For 6 crystals of four elements, the table lists mean nearest-neighbour distances. These are calculated values, obtained with r2SCAN-L in VASP 6.6.1. The mean atomic mass follows from the formula alone and needs no calculation of this kind.

<table>
<tr><th>crystal</th><th>structure</th><th>mean atomic mass (u)</th><th>mean nearest-neighbour distance (Å)</th></tr>
<tr><td>CdAg2SnSe4</td><td>I-42m</td><td>95.3</td><td>2.61</td></tr>
<tr><td>SrCaNi8Sn4</td><td>I422</td><td>76.6</td><td>2.61</td></tr>
<tr><td>Al3NiCuPt</td><td>P4mm</td><td>66.4</td><td>2.55</td></tr>
<tr><td>Ga2CdPbAs4</td><td>I-42m</td><td>94.8</td><td>2.54</td></tr>
<tr><td>AlAg2BSe4</td><td>I-4</td><td>71.2</td><td>2.27</td></tr>
<tr><td>Mg2CrMoN4</td><td>P-6m2</td><td>31.6</td><td>2.08</td></tr>
</table>

In most cases a higher mean atomic mass goes with a larger mean nearest-neighbour distance, although there are exceptions. Ga2CdPbAs4 has a higher mean atomic mass than SrCaNi8Sn4 (94.8 u against 76.6 u), but its mean nearest-neighbour distance, 2.54 Å, is smaller than that of SrCaNi8Sn4, 2.61 Å.